The table covers 7 sheets that contain aluminium. Its columns give the electron affinity, minimum direct gap and layer spacing, as calculated with PBE+D3(BJ) in the unnamed plane-wave code.

```json
[
  {"crystal": "AlGaTe2", "form": "2 layers", "electron affinity (eV)": 3.8, "minimum direct gap (eV)": 1.8, "layer spacing (Å)": 8.4217},
  {"crystal": "Al2SeS", "form": "2 layers", "electron affinity (eV)": 4.2, "minimum direct gap (eV)": 2.5, "layer spacing (Å)": 8.1724},
  {"crystal": "AlBr3", "form": "3 layers", "electron affinity (eV)": 3.2, "minimum direct gap (eV)": 3.8, "layer spacing (Å)": 6.2451},
  {"crystal": "AlHO2", "form": "2 layers", "electron affinity (eV)": 1.3, "minimum direct gap (eV)": 4.5, "layer spacing (Å)": 5.9797},
  {"crystal": "AlCl3", "form": "2 layers", "electron affinity (eV)": 2.5, "minimum direct gap (eV)": 5.4, "layer spacing (Å)": 5.8981},
  {"crystal": "MgAl2H8", "form": "2 layers", "electron affinity (eV)": 3.2, "minimum direct gap (eV)": 4.9, "layer spacing (Å)": 5.7740},
  {"crystal": "Li3AlGa2S6", "form": "2 layers", "electron affinity (eV)": 4.5, "minimum direct gap (eV)": 2.4, "layer spacing (Å)": 5.0119}
]
```

Among these crystals, the electron affinity is largest for Li3AlGa2S6 and smallest for AlHO2. The values are 4.5 eV and 1.3 eV. The table shows a tendency. The larger the minimum direct gap, the smaller the electron affinity, in most cases. The tendency does not hold for Al2SeS and AlGaTe2. The minimum direct gap of Al2SeS is larger: 2.5 eV against 1.8 eV. But its electron affinity is larger: 4.2 eV against 3.8 eV.